**Calculated density, density of states near the Fermi level and mean nearest-neighbour distance of crystals of space group I4/mmm that contain nitrogen**

The density, density of states near the Fermi level and mean nearest-neighbour distance of 16 crystals of space group I4/mmm that contain nitrogen are given in the table below. None of these values is measured: each was calculated with PBE in VASP 6.6.1. The volumes here come from PBE, which usually overestimates them a little, so the densities are likely to be slightly low.

```
crystal   density (g/cm³)  DOS within 0.2 eV of the Fermi level (states/eV per atom)  mean nearest-neighbour distance (Å)
MgN2                 2.86                                                       0.53                                 1.55
Ti4CN2               4.94                                                       0.62                                 2.08
CaN2                 2.89                                                       0.46                                 1.62
HfNb2N3             10.06                                                       0.41                                 2.19
Hf5CN4              13.47                                                       0.29                                 2.27
HfNb4N5              9.34                                                       0.38                                 2.20
Zr2HfCN2             9.03                                                       0.27                                 2.29
Zr3CN2               6.97                                                       0.28                                 2.30
Ti2NbN3              6.29                                                       0.44                                 2.12
Ta4CN2              14.92                                                       0.41                                 2.16
Sc2BN3               3.65                                                       0.05                                 1.66
ZrNb2N3              7.84                                                       0.43                                 2.20
Zr3HfN4              8.78                                                       0.32                                 2.27
HfW2CN2             14.79                                                       0.46                                 2.14
Hf3TiN4             11.81                                                       0.36                                 2.24
SrN2                 4.11                                                       0.52                                 1.68
```

Looking at the mean nearest-neighbour distance, the two ends of the range are Zr3CN2 at 2.30 Å and MgN2 at 1.55 Å. On the whole, crystals with a higher density of states near the Fermi level have a smaller mean nearest-neighbour distance, although the pattern is not perfect. ZrNb2N3 and Sc2BN3 are a case where the tendency fails, since ZrNb2N3 has the higher density of states near the Fermi level (0.43 states/eV per atom compared with 0.05 states/eV per atom) but a mean nearest-neighbour distance that is larger (2.20 Å compared with 1.66 Å). Along MgN2 1.55 Å, CaN2 1.62 Å, SrN2 1.68 Å the mean nearest-neighbour distance grows with each step down the group.